Crystals that contain scandium: mean nearest-neighbour distance, bulk modulus and Young's modulus

For 10 crystals that contain scandium, mean nearest-neighbour distance, bulk modulus and Young's modulus were calculated with SevenNet-l3i5 in SevenNet and are tabulated below.

| crystal | structure | mean nearest-neighbour distance (Å) | bulk modulus (GPa) | Young's modulus (GPa) |
|---|---|---|---|---|
| Sc2AlInO6 | R3 | 1.9998 | 171.6 | 208.28 |
| LuSc2AlO6 | R3 | 2.0015 | 168.1 | 206.30 |
| ScTaO4 | Pnc2 | 1.9634 | 162.1 | 177.31 |
| Sc2AlGaN4 | Pm | 1.9704 | 148.4 | 142.87 |
| Sc6In2CN | Fm-3m | 2.4270 | 93.6 | 138.34 |
| ScGaInN3 | P3m1 | 2.2418 | 184.8 | 136.81 |
| Sc3In5N8 | P222 | 2.1327 | 126.1 | 117.75 |
| ScRu | CsCl type | 2.7838 | 141.6 | 113.77 |
| Sc4PClO4 | C2/m | 2.1569 | 79.7 | 84.62 |
| Sc5Al2Sb7 | C2/m | 2.8780 | 53.9 | 46.39 |

The mean nearest-neighbour distance is largest for Sc5Al2Sb7, at 2.8780 Å, and smallest for ScTaO4, at 1.9634 Å. Mean nearest-neighbour distance and Young's modulus tend to move in opposite directions across the table. An exception is Sc2AlInO6: its mean nearest-neighbour distance is larger than that of ScTaO4 (1.9998 Å against 1.9634 Å), yet its Young's modulus is higher (208.28 GPa against 177.31 GPa). Despite similar mean nearest-neighbour distances, 1.9998 Å and 1.9704 Å, the Young's modulus of Sc2AlInO6 (208.28 GPa) differs clearly from that of Sc2AlGaN4 (142.87 GPa).